UPET calculations at the PET-OMat-S level were carried out for 17 crystals that contain cobalt, and the resulting formation energy, bulk modulus and Young's modulus are tabulated below.

| crystal | formation energy (eV/atom) | bulk modulus (GPa) | Young's modulus (GPa) |
|---|---|---|---|
| FeCoNiPt (Pmmm) | −0.15 | 179 | 245.06 |
| TiNb2Co9 (Cmmm) | −0.19 | 203 | 271.81 |
| Co3Cu4 (R-3m) | 0.12 | 163 | 175.76 |
| Mn2Fe5Co (C2/m) | 0.05 | 147 | 209.67 |
| NbCoNiIr (Pmmm) | −0.34 | 234 | 319.82 |
| Cr5Co (Cmmm) | 0.09 | 194 | 256.47 |
| Al4Co3 (Cm) | −0.34 | 117 | 166.37 |
| Co3Ni3Cu2 (P-4m2) | 0.10 | 185 | 201.07 |
| Mn6CoPt5 (Pmmm) | −0.30 | 127 | 135.36 |
| La2Co2I (P-6m2) | −0.66 | 51 | 63.92 |
| Al8CoCu2Rh (P422) | −0.35 | 97 | 41.21 |
| FeCoPd2 (P4/mmm) | −0.03 | 153 | 198.89 |
| CoNiSi2Ge2 (P4mm) | −0.28 | 132 | 104.93 |
| CoCu2Pt2Rh (Pmm2) | −0.02 | 191 | 193.64 |
| EuCo3Ag2 (P6/mmm) | 0.17 | 96 | 121.58 |
| Mg4CoNiIr10B4 (P4/m) | −0.38 | 221 | 243.93 |
| Mn2FeCoNi12 (I4/mmm) | −0.08 | 173 | 234.34 |

Among the crystals listed, EuCo3Ag2 has the highest formation energy, at 0.17 eV/atom, and La2Co2I the lowest, at −0.66 eV/atom. The values in the table give no indication of a clear link between the formation energy and the Young's modulus.